### The mean nearest-neighbour distance, maximum zone-centre phonon frequency without LO shift and minimum optical phonon frequency of crystals of three elements compared

In the table that follows, each of 10 crystals of three elements is listed with its mean nearest-neighbour distance, maximum zone-centre phonon frequency without LO shift and minimum optical phonon frequency, as calculated in CP2K 2026.2 with PBE.

```json
[
  {"crystal": "TiSiO4 (P6_3mc)", "mean nearest-neighbour distance (Å)": 1.66, "max. phonon at Γ, no LO shift (cm⁻¹)": 1106.5, "min. optical phonon at Γ (cm⁻¹)": -39.05},
  {"crystal": "Si2SnC (Pmm2)", "mean nearest-neighbour distance (Å)": 2.12, "max. phonon at Γ, no LO shift (cm⁻¹)": 723.7, "min. optical phonon at Γ (cm⁻¹)": 140.05},
  {"crystal": "YInO3 (P3m1)", "mean nearest-neighbour distance (Å)": 2.24, "max. phonon at Γ, no LO shift (cm⁻¹)": 484.1, "min. optical phonon at Γ (cm⁻¹)": 104.78},
  {"crystal": "TaMoC2 (P-3m1)", "mean nearest-neighbour distance (Å)": 2.24, "max. phonon at Γ, no LO shift (cm⁻¹)": 641.1, "min. optical phonon at Γ (cm⁻¹)": 138.13},
  {"crystal": "PdWGe (P-62m)", "mean nearest-neighbour distance (Å)": 2.50, "max. phonon at Γ, no LO shift (cm⁻¹)": 290.2, "min. optical phonon at Γ (cm⁻¹)": -43.20},
  {"crystal": "ZrNiGe (half-Heusler)", "mean nearest-neighbour distance (Å)": 2.56, "max. phonon at Γ, no LO shift (cm⁻¹)": 243.2, "min. optical phonon at Γ (cm⁻¹)": 208.66},
  {"crystal": "Zn2SeS (R-3m)", "mean nearest-neighbour distance (Å)": 2.60, "max. phonon at Γ, no LO shift (cm⁻¹)": 222.5, "min. optical phonon at Γ (cm⁻¹)": -117.30},
  {"crystal": "NbSiAs (P4/nmm)", "mean nearest-neighbour distance (Å)": 2.62, "max. phonon at Γ, no LO shift (cm⁻¹)": 402.4, "min. optical phonon at Γ (cm⁻¹)": 103.08},
  {"crystal": "Y4As2Se3 (P-6m2)", "mean nearest-neighbour distance (Å)": 2.84, "max. phonon at Γ, no LO shift (cm⁻¹)": 236.4, "min. optical phonon at Γ (cm⁻¹)": -28.25},
  {"crystal": "Cd3Hg2Te5 (R3m)", "mean nearest-neighbour distance (Å)": 2.88, "max. phonon at Γ, no LO shift (cm⁻¹)": 145.2, "min. optical phonon at Γ (cm⁻¹)": 16.16}
]
```

Of all the crystals in the table, Cd3Hg2Te5 has the largest mean nearest-neighbour distance, 2.88 Å, and TiSiO4 the smallest, 1.66 Å. The mean nearest-neighbour distance and the maximum zone-centre phonon frequency without LO shift tend to move in opposite directions: where the mean nearest-neighbour distance is larger, the maximum zone-centre phonon frequency without LO shift is usually lower. One exception is NbSiAs compared with ZrNiGe. Its mean nearest-neighbour distance of 2.62 Å exceeds the 2.56 Å of ZrNiGe, while its maximum zone-centre phonon frequency without LO shift of 402.4 cm⁻¹ is higher than the 243.2 cm⁻¹ of ZrNiGe. Some of the phonon frequencies listed in the table are negative. These are imaginary frequencies written with a minus sign, and their presence means that the structure, as given, is not stable.